Table of point defects in crystals that contain bismuth with computed change in volume per atom and distance to the site's neighbours

For 9 point defects in crystals that contain bismuth, we calculated change in volume per atom and distance to the site's neighbours with rev-vdW-DF2 as implemented in CP2K, and the results are collected below.

| crystal | crystal structure | defect | change in volume (%) | mean distance to neighbours (Å) |
|---|---|---|---|---|
| Ru2BiAsO6 | R3 | P-doped, cell of 40 atoms | 0.7 | 1.76 |
| Bi | R-3m | Ta-doped, cell of 32 atoms | -3.7 | 3.03 |
| SnBiSbTe4 | R3m | Ge-doped, cell of 28 atoms | -2.1 | 3.12 |
| Pb2Bi2Te5 | P-3m1 | In-doped, cell of 36 atoms | -0.9 | 2.94 |
| Bi3TeSe2 | P3m1 | 25% Cl | 1.1 | 3.00 |
| BiSbTe3 | P3m1 | 11.1% As | -4.2 | 3.06 |
| BiSI | Pnma | Hf-doped, cell of 24 atoms | 1.0 | 2.43 |
| Ge2BiSbTe5 | R3m | 20% As | -5.7 | 2.80 |
| Bi2S2O | P4/nmm | 12.5% Te | 5.4 | 3.04 |

For the change in volume per atom, the extremes are Bi2S2O with 12.5% Te (5.4 %) and Ge2BiSbTe5 with 20% As (-5.7 %). Knowing the change in volume per atom of a crystal here tells you little about its distance to the site's neighbours. A mean change in volume per atom of -4.0 % holds for the 3 crystals that contain antimony, while the rest average 0.6 %.